## Calculated density and band gap of crystals that contain indium

The table lists the density and band gap of 11 crystals that contain indium, calculated with vdW-DF in SIESTA 5.4.2.

```
crystal     structure  density (g/cm³)  band gap (eV)
AlGaIn2Sb4       Fmm2             4.78           0.00
LiIn2Ir       Heusler             9.68           0.00
GaInP2           P3m1             4.08           0.32
AlGaIn2N4        Fmm2             5.64           0.74
Sc4In3N7          R3m             5.84           0.93
YScIn2N4         Fmmm             6.35           0.97
AlGaIn2P4        Fmm2             3.78           1.03
Sc3AlInN5          Cm             4.95           1.29
AlInO3           Imma             5.91           1.54
ScAl2InO6        Imm2             4.97           2.16
Al3InO6            R3             4.83           3.29
```

At the ends of the range of the density stand LiIn2Ir (9.68 g/cm³) and AlGaIn2P4 (3.78 g/cm³). No consistent tendency linking the density to the band gap is observed in the table. Nearly equal values of the density are found for AlGaIn2Sb4 and Al3InO6 (4.78 g/cm³, 4.83 g/cm³), but the band gap is clearly different (0.00 eV against 3.29 eV).